I computed the density and maximum zone-centre phonon frequency without LO shift for 8 crystals of space group P-3m1 with PET-OMAD-S+D3(BJ), using UPET, and collect the results in the following table.

```
crystal,density (g/cm³),"max. phonon at Γ, no LO shift (cm⁻¹)"
K2BaS2,3.08,207
MoTeSe,8.08,325
Al2SeS,3.13,479
Y3Sc2InN6,6.09,614
Hf2SN2,10.18,635
NiO2,5.15,642
Sc2Al3InN6,5.26,744
AlInCu2O4,6.01,760
```

I find the highest density for Hf2SN2 (10.18 g/cm³) and the lowest for K2BaS2 (3.08 g/cm³). I looked for a connection between the maximum zone-centre phonon frequency without LO shift and the density but see none that is clear. Of the crystals in the table, 3 contain nitrogen. Their mean density is 7.18 g/cm³, against 5.09 g/cm³ for the remaining ones. The maximum zone-centre phonon frequency without LO shift is nearly the same for Hf2SN2 and NiO2 (635 cm⁻¹ and 642 cm⁻¹), yet their densities differ clearly: 10.18 g/cm³ and 5.15 g/cm³.